We run r2SCAN calculations in VASP 6.6.1 on 10 molybdenum-doped crystals and collect their change in volume per atom, distance to the site's neighbours and gap between filled and empty levels in the table below.

```
crystal    crystal structure                      defect  change in volume (%)  mean distance to neighbours (Å)  gap between filled and empty levels (eV)
K2WO4                   C2/m  Mo-doped, cell of 28 atoms                 -0.32                            1.774                                       4.9
SrWO4                 I4_1/a  Mo-doped, cell of 24 atoms                 -0.16                            1.778                                       4.4
ZrO2                P4_2/nmc  Mo-doped, cell of 24 atoms                 -2.01                            1.981                                       2.1
Si                   diamond  Mo-doped, cell of 54 atoms                  0.59                            2.447                                       0.7
InAs             zinc blende  Mo-doped, cell of 32 atoms                 -0.70                            2.451                                       0.0
Nb4As3P                   C2  Mo-doped, cell of 32 atoms                 -0.58                            2.580                                       0.0
WS3                ReO3 type  Mo-doped, cell of 32 atoms                  0.06                            2.336                                       0.0
Li2TaSbO6                 R3  Mo-doped, cell of 40 atoms                 -0.34                            1.969                                       0.0
VCu3S4                 I-42m  Mo-doped, cell of 32 atoms                  0.74                            2.250                                       0.0
TaNbAsP                   Pc  Mo-doped, cell of 32 atoms                 -0.61                            2.549                                       0.0
```

If we compare any two crystals, the one with the larger distance to the site's neighbours most often has the smaller gap between filled and empty levels. Take Mo-doped Si and Mo-doped Li2TaSbO6. The distance to the site's neighbours of Mo-doped Si is larger, 2.447 Å against 1.969 Å, but its gap between filled and empty levels, 0.7 eV, is larger than that of Mo-doped Li2TaSbO6, 0.0 eV. The distance to the site's neighbours runs from 1.774 Å for Mo-doped K2WO4 up to 2.580 Å for Mo-doped Nb4As3P. With 1.981 Å for Mo-doped ZrO2 and 1.969 Å for Mo-doped Li2TaSbO6, the distance to the site's neighbours barely differs, yet we get 2.1 eV and 0.0 eV for the gap between filled and empty levels.